## Crystals of space group Pm, minimum optical phonon frequency and band gap

Below are 10 crystals of space group Pm with their minimum optical phonon frequency and band gap. I computed every value in the unnamed plane-wave code at the PBEsol level.

```
crystal      min. optical phonon at Γ (cm⁻¹)  band gap (eV)
Ga7BN8                                 140.8            2.2
Sc4AlInN6                              135.7            0.8
Zr2TiNiSi4                             129.4            0.0
Ga7BP8                                  76.5            0.9
Hf2Ti5IrSi8                             66.6            0.0
TaSbO5                                  64.2            1.3
Al2Ga4As3P3                             61.8            1.2
Ga7BAs8                                 54.3            0.4
Ga2In2SbAs3                             37.6            0.0
ZrTi3O8                                 28.7            3.0
```

The minimum optical phonon frequency is highest for Ga7BN8, at 140.8 cm⁻¹, and lowest for ZrTi3O8, at 28.7 cm⁻¹. I could not find a clear link between the minimum optical phonon frequency and the band gap in these data. The 3 crystals that contain arsenic have a mean minimum optical phonon frequency of 51.2 cm⁻¹, the others one of 91.7 cm⁻¹.